The table lists the layer spacing, energy above the bulk and mean nearest-neighbour distance of 8 sheets that contain molybdenum, which we calculate with CHGNet 0.3.0+D3(BJ) in the chgnet package.

| crystal | form | layer spacing (Å) | energy above the bulk (J/m²) | mean nearest-neighbour distance (Å) |
|---|---|---|---|---|
| MoS2 | 2 layers | 6.04 | 0.469 | 2.4052 |
| WMo2S6 | 2 layers | 6.08 | 0.488 | 2.4056 |
| WMoS4 | 2 layers | 6.11 | 0.500 | 2.4064 |
| MoSeS | 4 layers | 6.15 | 0.538 | 2.4506 |
| MoSe2 | 4 layers | 6.35 | 0.550 | 2.5332 |
| WMoSe4 | 4 layers | 6.40 | 0.543 | 2.5335 |
| MoTeSe | 4 layers | 6.56 | 0.655 | 2.6073 |
| Ta2Mo2O11 | 2 layers | 8.32 | 0.457 | 1.8264 |

A higher energy above the bulk tends to go with a larger mean nearest-neighbour distance in this set. One exception involves MoSe2 and WMoSe4. The energy above the bulk of MoSe2 is higher (0.550 J/m² against 0.543 J/m²), but its mean nearest-neighbour distance is smaller (2.5332 Å against 2.5335 Å). The energy above the bulk reaches its maximum for MoTeSe (0.655 J/m²) and its minimum for Ta2Mo2O11 (0.457 J/m²).